We calculate the density of states near the Fermi level, maximum zone-centre phonon frequency without LO shift, lattice parameter c and longitudinal speed of sound of 8 crystals of space group P4/mmm that contain carbon with r2SCAN, using VASP 6.6.1, and collect the results in the table below.

```
crystal	DOS within 0.2 eV of the Fermi level (states/eV per atom)	max. phonon at Γ, no LO shift (cm⁻¹)	c (Å)	longitudinal speed of sound (km/s)
ZrHfC2	0.12	569	4.67	7.14
ZrNbCN	0.36	575	4.58	8.39
ZrTaC2	0.27	631	4.56	7.41
HfNbC2	0.29	618	4.56	7.33
HfTaC2	0.25	638	4.53	6.61
TaNbC2	0.33	594	4.48	7.40
TiTaC2	0.28	626	4.40	7.89
TaVC2	0.49	684	4.33	7.77
```

As a rule, where the density of states near the Fermi level is higher, the longitudinal speed of sound is higher too. The tendency does not hold for HfNbC2 and ZrTaC2. With 0.29 states/eV per atom against 0.27 states/eV per atom, HfNbC2 has the higher density of states near the Fermi level, yet its longitudinal speed of sound (7.33 km/s) is lower than that of ZrTaC2 (7.41 km/s). The series TiTaC2 7.89 km/s, ZrTaC2 7.41 km/s, HfTaC2 6.61 km/s replaces one element by the next one down its group, and the longitudinal speed of sound drops each time.